### Crystals of two elements: calculated minimum direct gap and effective hole mass

The following values of minimum direct gap and effective hole mass for 14 crystals of two elements are calculated, not measured. The calculations used mBJ as implemented in VASP 6.6.1. Before these calculations, the structures had been relaxed using r2SCAN.

```
crystal,structure,minimum direct gap (eV),hole mass (mₑ)
Al2O3,Ia-3,7.454,4.12
MgS,P6_3mc,5.063,1.02
Ga4Cl7,R-3m,3.697,3.48
TiO2,I4_1/amd,3.500,1.91
TiO2,Pbca,3.223,1.86
AlAs,zinc blende,2.897,0.31
CdS,P6_3mc,2.649,0.59
CeO2,fluorite,2.123,1.61
SiGe5,Imm2,1.396,0.14
SnS,Cmcm,1.235,0.16
Ba3Sn2,P4_32_12,0.809,0.87
HgS,P6_3mc,0.661,0.23
InAs,zinc blende,0.550,0.10
Ru2Ge3,P-4c2,0.330,0.26
```

As a rule, though not always, a larger minimum direct gap comes with a larger effective hole mass. Compare SiGe5 and Ru2Ge3: the minimum direct gap is larger for SiGe5 (1.396 eV as opposed to 0.330 eV), yet the effective hole mass of SiGe5 is smaller, at 0.14 mₑ against 0.26 mₑ. Crystals that contain oxygen, of which there are 4, have a mean minimum direct gap of 4.075 eV. The rest average 1.929 eV.